# Density of states near the Fermi level and work function across films with (001) faces

We collect here the density of states near the Fermi level and work function of 11 films with (001) faces. WC calculations in GPAW provide every value. The crystal structures rest on a relaxation with PBE, carried out before the present calculations.

```
crystal     crystal structure                     film  DOS within 0.2 eV of the Fermi level (states/eV per atom)  work function (eV)
WSi2(001)              I4/mmm                   15.6 Å                                                        0.4               4.534
Fe(001)                   bcc                   14.2 Å                                                        1.2               3.956
NiCu4(001)                  –  11 Å, Cu at the surface                                                        0.5               4.538
YSb(001)            rock salt                   18.6 Å                                                        0.1               4.226
ZrC(001)            rock salt                   14.1 Å                                                        0.2               4.070
TaC(001)            rock salt                    6.7 Å                                                        0.3               3.612
MoSi2(001)             I4/mmm                    3.9 Å                                                        1.1               4.462
TiAl4(001)               Immm                   14.0 Å                                                        0.8               4.620
Al5Cd(001)               P2/m                   21.6 Å                                                        0.4               4.040
AlCo(001)               P2_13                    9.2 Å                                                        1.2               4.577
Mo(001)                   bcc                    7.9 Å                                                        1.4               4.025
```

The work function and the density of states near the Fermi level show no clear relation in this table.